The following table gives the volume per atom and density of 7 crystals of the CdI2 type, as calculated with r2SCAN+rVV10 in the unnamed plane-wave code. Unlike the other columns, the mean atomic mass was derived from the formula of each crystal rather than calculated.

```json
[
  {"crystal": "MgCl2", "volume per atom (Å³)": 22.08, "mean atomic mass (u)": 32, "density (g/cm³)": 2.387},
  {"crystal": "SnSe2", "volume per atom (Å³)": 26.33, "mean atomic mass (u)": 92, "density (g/cm³)": 5.816},
  {"crystal": "HfS2", "volume per atom (Å³)": 22.37, "mean atomic mass (u)": 81, "density (g/cm³)": 6.004},
  {"crystal": "GeTe2", "volume per atom (Å³)": 27.21, "mean atomic mass (u)": 109, "density (g/cm³)": 6.669},
  {"crystal": "HfSe2", "volume per atom (Å³)": 25.22, "mean atomic mass (u)": 112, "density (g/cm³)": 7.384},
  {"crystal": "HfO2", "volume per atom (Å³)": 13.69, "mean atomic mass (u)": 70, "density (g/cm³)": 8.509},
  {"crystal": "Ag2O", "volume per atom (Å³)": 13.92, "mean atomic mass (u)": 77, "density (g/cm³)": 9.213}
]
```

The volume per atom and the mean atomic mass tended to rise together: where the volume per atom was larger, the mean atomic mass was usually higher as well. An exception to this tendency was MgCl2: its volume per atom was larger than that of HfO2 (22.08 Å³ against 13.69 Å³), yet its mean atomic mass was lower (32 u against 70 u).

For the series HfO2 13.69 Å³, HfS2 22.37 Å³, HfSe2 25.22 Å³, which differed only in one element taken from successive periods of the same group, the volume per atom increased each time. The volume per atom was largest for GeTe2, at 27.21 Å³, and smallest for HfO2, at 13.69 Å³.